**Computed mean nearest-neighbour distance and effective hole mass across crystals of space group C2**

The table below lists the mean nearest-neighbour distance and effective hole mass of 12 crystals of space group C2, calculated with r2SCAN in VASP.

```
crystal	mean nearest-neighbour distance (Å)	hole mass (mₑ)
AlIn3Sb2As2	2.596	0.08
Cd2Sn2AsP3	2.548	0.12
ZnGa4CdSe8	2.438	0.38
Al3GaCd2Se8	2.438	0.47
ZnCdHgS3	2.416	0.70
CaCu2GeSe2S2	2.345	0.87
Si8Ge7C	2.242	0.22
Sc6AlGaN8	2.175	0.48
Na3Al2AgB2S8	2.171	1.18
V4WMoO16	1.734	1.89
Si2GeCO8	1.533	2.56
Mg3ZnC4N8	1.424	2.05
```

- The largest mean nearest-neighbour distance in the table belongs to AlIn3Sb2As2 (2.596 Å), the smallest to Mg3ZnC4N8 (1.424 Å).
- Effective hole mass and mean nearest-neighbour distance tend to move in opposite directions here, with some exceptions.
- Against the tendency, Al3GaCd2Se8 shows a larger effective hole mass than Si8Ge7C (0.47 mₑ vs. 0.22 mₑ), while its mean nearest-neighbour distance is larger (2.438 Å vs. 2.242 Å).